**Volume per atom and density of crystals that contain rubidium, calculated**

Calculated values of volume per atom and density follow for 15 crystals that contain rubidium. Method: PET-OMat-S. Program: UPET. Note on the mass column: it is taken from the formula and was not calculated.

<table>
<tr><th>crystal</th><th>structure</th><th>volume per atom (Å³)</th><th>mean atomic mass (u)</th><th>density (g/cm³)</th></tr>
<tr><td>RbVCl3</td><td>P6_3/mmc</td><td>27.7</td><td>48.6</td><td>2.9</td></tr>
<tr><td>RbKVF6</td><td>F-43m</td><td>21.5</td><td>32.2</td><td>2.5</td></tr>
<tr><td>Rb3Sb</td><td>P6_3/mmc</td><td>51.1</td><td>94.5</td><td>3.1</td></tr>
<tr><td>Cs2RbAsBr6</td><td>Fm-3m</td><td>42.1</td><td>90.6</td><td>3.6</td></tr>
<tr><td>Rb2MnTe2</td><td>Ibam</td><td>41.0</td><td>96.2</td><td>3.9</td></tr>
<tr><td>Rb2NaRhF6</td><td>Fm-3m</td><td>16.1</td><td>41.1</td><td>4.2</td></tr>
<tr><td>Rb2PtBr6</td><td>Fm-3m</td><td>34.5</td><td>93.9</td><td>4.5</td></tr>
<tr><td>Rb2TeCl6</td><td>Fm-3m</td><td>32.7</td><td>56.8</td><td>2.9</td></tr>
<tr><td>Rb2TeF6</td><td>Fm-3m</td><td>21.2</td><td>45.8</td><td>3.6</td></tr>
<tr><td>Rb2Li2SeS</td><td>P4mm</td><td>25.7</td><td>49.3</td><td>3.2</td></tr>
<tr><td>RbKMg2F6</td><td>P4/mmm</td><td>13.7</td><td>28.7</td><td>3.5</td></tr>
<tr><td>RbScHf2O6</td><td>Amm2</td><td>14.2</td><td>58.3</td><td>6.8</td></tr>
<tr><td>RbBiS2</td><td>R-3m</td><td>29.4</td><td>89.6</td><td>5.1</td></tr>
<tr><td>Rb4PdPtC4</td><td>P-3m1</td><td>27.2</td><td>69.1</td><td>4.2</td></tr>
<tr><td>RbBr</td><td>rock salt</td><td>43.3</td><td>82.7</td><td>3.2</td></tr>
</table>

- Sorting by volume per atom roughly sorts by mean atomic mass too. A larger volume per atom mostly means a higher mean atomic mass.
- The trend fails for RbVCl3 and RbScHf2O6. Of the two, RbVCl3 has the larger volume per atom, at 27.7 Å³ against 14.2 Å³. Yet its mean atomic mass of 48.6 u is lower than the 58.3 u of RbScHf2O6.
- RbBr and Rb2PtBr6 are another exception. RbBr has the larger volume per atom (43.3 Å³ against 34.5 Å³), but its mean atomic mass is lower (82.7 u against 93.9 u).

Some of these crystals exist only on paper. Calculations like these do not show which ones can be made.